# Computed longitudinal speed of sound and volume per atom for a set of crystals with the cubic perovskite structure

The table below lists the longitudinal speed of sound and volume per atom of 8 crystals with the cubic perovskite structure. All values were calculated with PET-MAD-S 1.6+D3(BJ) in UPET.

| crystal | longitudinal speed of sound (km/s) | volume per atom (Å³) |
|---|---|---|
| SrTiO3 | 8.1 | 11.799 |
| SrZrO3 | 7.4 | 14.109 |
| SrHfO3 | 6.5 | 13.834 |
| RbCaF3 | 5.1 | 17.394 |
| NaCdF3 | 5.0 | 16.230 |
| CsSnCl3 | 3.4 | 33.939 |
| CsSnBr3 | 2.9 | 38.783 |
| CsSnI3 | 2.5 | 46.996 |

Across most of the table, the crystals with a larger volume per atom are the ones with a lower longitudinal speed of sound. This does not hold for SrZrO3 and SrHfO3. Although SrZrO3 has the larger volume per atom of the two (14.109 Å³ against 13.834 Å³), its longitudinal speed of sound is higher, at 7.4 km/s against 6.5 km/s.

At 8.1 km/s, the longitudinal speed of sound of SrTiO3 is the highest in this set, while CsSnI3 has the lowest longitudinal speed of sound, 2.5 km/s. The series CsSnCl3 3.4 km/s, CsSnBr3 2.9 km/s, CsSnI3 2.5 km/s differs only in one element, taken further down the same group each time. Along it, the longitudinal speed of sound decreases at every step.